The mean nearest-neighbour distance, refractive index and static permittivity shown in the table for 9 crystals that contain magnesium are not measured but computed, using LDA as implemented in the unnamed plane-wave code.

| crystal | structure | mean nearest-neighbour distance (Å) | long-wavelength refractive index | static relative permittivity |
|---|---|---|---|---|
| Mg2C3 | Pnnm | 1.658 | 2.367 | 11 |
| Mg6TeSe3S2 | P3m1 | 2.501 | 2.198 | 7 |
| Mg2HgSeS2 | Cm | 2.453 | 2.407 | 10 |
| MgZnTe2 | P-4m2 | 2.648 | 2.691 | 10 |
| MgSe | rock salt | 2.696 | 2.590 | 17 |
| MgZnS2 | P-4m2 | 2.335 | 2.263 | 8 |
| MgZnO2 | P-4m2 | 1.946 | 1.938 | 7 |
| MgZnIn4O8 | F-43m | 2.045 | 2.085 | 10 |
| MgZnSe2 | P-4m2 | 2.453 | 2.454 | 9 |

MgZnTe2 stands out with a refractive index of 2.691, the highest in the table, while the refractive index of MgZnO2, at 1.938, is the lowest. Crystals with a larger mean nearest-neighbour distance tend to have a higher refractive index as well, although this is a tendency rather than a strict rule. Compare Mg6TeSe3S2 with Mg2C3: Mg6TeSe3S2 has the larger mean nearest-neighbour distance, 2.501 Å against 1.658 Å, while its refractive index of 2.198 is lower than the 2.367 of Mg2C3.